Computed defect formation energy and maximum shift of a host atom for fluorine interstitials

Each row of the table is one of 10 fluorine interstitials, and the columns give the defect formation energy and maximum shift of a host atom. These values were obtained by calculation with PET-MAD-S 1.6+D3(BJ) in UPET.

| crystal | crystal structure | defect | defect formation energy (eV) | max. shift of a host atom (Å) |
|---|---|---|---|---|
| W2Se3S | P-6m2 | F interstitial, cell of 37 atoms | 0.37 | 0.14 |
| WMoS4 | P-6m2 | F interstitial, cell of 25 atoms | −0.76 | 0.14 |
| WMoSe2S2 | P-6m2 | F interstitial, cell of 25 atoms | 0.07 | 0.17 |
| Ga3Sb2As | I-4m2 | F interstitial, cell of 31 atoms | −2.19 | 0.18 |
| Mo2TeSe2S | P3m1 | F interstitial, cell of 25 atoms | −1.17 | 0.31 |
| Bi2Se3 | Pnma | F interstitial, cell of 41 atoms | −2.80 | 0.32 |
| SiC | Cmmm | F interstitial, cell of 29 atoms | −2.03 | 0.37 |
| Zr2TiSe4S2 | P3m1 | F interstitial, cell of 37 atoms | −2.03 | 0.43 |
| HfSnSe4 | P-3m1 | F interstitial, cell of 25 atoms | −1.99 | 0.57 |
| GeSn2Se6 | C2/m | F interstitial, cell of 28 atoms | −2.37 | 1.65 |

In this table, defect formation energy and maximum shift of a host atom tend to pull against each other, with a higher defect formation energy in most cases pairing with a smaller maximum shift of a host atom. The F interstitial in HfSnSe4 and the F interstitial in Ga3Sb2As run against this tendency. The F interstitial in HfSnSe4 has the higher defect formation energy of the two (−1.99 eV and −2.19 eV), while its maximum shift of a host atom is larger (0.57 Å and 0.18 Å). A mean maximum shift of a host atom of 0.15 Å for the 3 crystals that contain tungsten stands against 0.55 Å for all the others. These are neutral defects. Their energies are for exchanging atoms with the pure elements.